We consider 16 crystals that contain selenium. For each of them, effective hole mass, effective electron mass, formation energy and band gap were calculated with PBEsol, using VASP.

| crystal | hole mass (mₑ) | electron mass (mₑ) | formation energy (eV/atom) | band gap (eV) |
|---|---|---|---|---|
| Zr2Se3S (C2) | 2.4 | 0.98 | -1.01 | 1.4 |
| CsK3SeS5 (Cm) | 2.2 | 0.61 | -0.83 | 1.2 |
| TiZnCu2Se4 (I-42m) | 1.7 | 1.10 | -0.55 | 0.4 |
| Cs3RbSe6 (Cm) | 1.5 | 0.47 | -0.82 | 0.6 |
| SnSeO4 (Cmmm) | 0.6 | 0.43 | -1.09 | 0.4 |
| CaMnSeS (Cm) | 0.5 | 0.60 | -1.20 | 0.5 |
| Zn2Pb2Te2SeS (P3m1) | 0.5 | 0.31 | -0.34 | 0.5 |
| Mg6Zn2Te7Se (Imm2) | 0.5 | 0.27 | -0.68 | 0.5 |
| Mg2Cd3SeS4 (Imm2) | 0.4 | 0.29 | -0.87 | 0.3 |
| BeCd2Se3 (Cc) | 0.3 | 0.12 | -0.61 | 1.3 |
| Mg3Hg2Se5 (I-4m2) | 0.3 | 0.09 | -0.80 | 0.6 |
| ThZnSe3 (Cmcm) | 0.3 | 0.20 | -1.24 | 0.7 |
| AgBiTeSe (R3m) | 0.2 | 0.35 | -0.08 | 0.5 |
| AlGaAg2Se4 (I-4) | 0.2 | 0.09 | -0.49 | 0.6 |
| Zn6Te3Se2S (Pm) | 0.2 | 0.10 | -0.53 | 0.9 |
| Zn2Cd2Te2SeS (Amm2) | 0.2 | 0.07 | -0.48 | 0.5 |

There is a general trend between the effective hole mass and the effective electron mass. It is not strict, but a larger effective hole mass mostly means a larger effective electron mass. BeCd2Se3 and AgBiTeSe run against this tendency. Although BeCd2Se3 has the larger effective hole mass (0.3 mₑ, compared with 0.2 mₑ for AgBiTeSe), its effective electron mass of 0.12 mₑ is smaller than the 0.35 mₑ of AgBiTeSe. For TiZnCu2Se4 the effective electron mass is 1.10 mₑ, the largest value in the table. For Zn2Cd2Te2SeS it is 0.07 mₑ, the smallest value.